### Results for crystals of space group P1: density, formation energy and mean nearest-neighbour distance

The table covers 10 crystals of space group P1. Their density, formation energy and mean nearest-neighbour distance were obtained from calculations with PBEsol in VASP 6.6.1. Mean atomic masses are taken from the chemical formula, not calculated.

```
crystal        density (g/cm³)  mean atomic mass (u)  formation energy (eV/atom)  mean nearest-neighbour distance (Å)
Al10GaInP6N6              3.30                    30                       -0.63                                2.067
Nb4AsP3O16                4.24                    33                       -2.19                                1.762
AlGa7C2O8                 4.55                    37                       -1.52                                1.862
Si8GeSn                   3.22                    42                        0.04                                2.380
LaScTaNbO8                6.62                    49                       -3.19                                1.955
Zn2Ge2SbAsP2              4.98                    67                       -0.10                                2.388
Cd4SiGe3As4P4             5.00                    70                       -0.09                                2.389
CdAg2SnSe2S2              5.50                    84                       -0.24                                2.465
AlIn3Bi2P2                5.99                   106                       -0.03                                2.580
ZrCdAu6Se4S2              8.93                   126                       -0.25                                2.459
```

In the table, LaScTaNbO8 has the lowest formation energy, -3.19 eV/atom, and Si8GeSn the highest, 0.04 eV/atom. Crystals with a higher formation energy tend to have a larger mean nearest-neighbour distance as well.

Compare Si8GeSn and CdAg2SnSe2S2: formation energy 0.04 eV/atom and -0.24 eV/atom, mean nearest-neighbour distance 2.380 Å and 2.465 Å. Despite the higher formation energy, Si8GeSn has the smaller mean nearest-neighbour distance. A further exception: Zn2Ge2SbAsP2 has the higher formation energy (-0.10 eV/atom against -0.25 eV/atom for ZrCdAu6Se4S2), yet its mean nearest-neighbour distance is smaller (2.388 Å against 2.459 Å).